Calculated volume per atom, minimum direct gap, minimum optical phonon frequency and basal-plane lattice thermal conductivity at 300 K of crystals that contain sulfur

Please find below the volume per atom, minimum direct gap, minimum optical phonon frequency and basal-plane lattice thermal conductivity at 300 K of 14 crystals that contain sulfur, which I calculated with PBEsol in the unnamed code.

```
crystal,structure,volume per atom (Å³),minimum direct gap (eV),min. optical phonon at Γ (cm⁻¹),basal-plane lattice thermal conductivity at 300 K (W/(m K))
Cd2SeS,P3m1,26.374,0.7,36.92,7
MgZn3SeS3,P3m1,20.803,1.6,49.87,14
ZnS,wurtzite,19.223,2.2,69.10,42
Ba3SeS2,P-3m1,32.812,2.1,63.13,4
BaS3,P-42_1m,23.648,1.3,77.28,2
Pb3TeSeS,P3m1,29.019,0.4,42.65,1
Pb3SeS2,P-3m1,26.580,0.2,45.58,1
ZnCu2GeS4,I-4,18.180,0.6,80.51,11
MgZn3S4,P3m1,20.009,2.2,50.63,20
AgGaS2,I-42d,20.956,0.9,34.96,2
Zn3CdS4,P-4m2,20.478,1.7,55.33,15
MgPb2SeS2,P-3m1,23.792,0.7,50.62,1
Zn4Te2SeS,P3m1,24.269,0.4,34.62,8
Zn5Cd2Te6S,R3m,28.309,0.2,19.48,2
```

- The mean basal-plane lattice thermal conductivity at 300 K is 16 W/(m K) for the 7 crystals that contain zinc, against 3 W/(m K) for the rest.
- The volume per atom and the basal-plane lattice thermal conductivity at 300 K tend to move in opposite directions: crystals with a larger volume per atom mostly show a lower basal-plane lattice thermal conductivity at 300 K.
- An exception can be seen in Ba3SeS2, whose volume per atom (32.812 Å³) is larger than that of MgPb2SeS2 (23.792 Å³), while its basal-plane lattice thermal conductivity at 300 K (4 W/(m K)) is higher than that of MgPb2SeS2 (1 W/(m K)).